## Computed outward shift of the neighbours and maximum shift of a host atom for scandium vacancies

Here we look at 7 scandium vacancies. For each one, the outward shift of the neighbours and maximum shift of a host atom were computed with r2SCAN, using the unnamed code, and the results are collected in the table.

```
crystal    crystal structure                                                defect  mean outward shift of neighbours (Å)  max. shift of a host atom (Å)
ScAsSe                I4/mmm                          Sc vacancy, cell of 29 atoms                                   0.0                           0.11
Lu3ScS4                Pm-3m                          Sc vacancy, cell of 31 atoms                                   0.0                           0.02
Sc5As4Se                I4/m  Sc vacancy (next to 5 As and 1 Se), cell of 29 atoms                                   0.0                           0.06
Sc2MnSe4              spinel                          Sc vacancy, cell of 27 atoms                                   0.1                           0.13
Sc3AlGaN5                 Cm            Sc vacancy (site 2 of 3), cell of 29 atoms                                   0.1                           0.16
ScN                rock salt                          Sc vacancy, cell of 53 atoms                                   0.1                           0.14
YSc4N5                  C2/m            Sc vacancy (site 2 of 2), cell of 49 atoms                                   0.2                           0.22
```

Scanning the maximum shift of a host atom column, you will find the largest value for the Sc vacancy in YSc4N5, at 0.22 Å, and the smallest for the Sc vacancy in Lu3ScS4, at 0.02 Å. As a rough rule, crystals with a larger maximum shift of a host atom also tend to have a larger outward shift of the neighbours.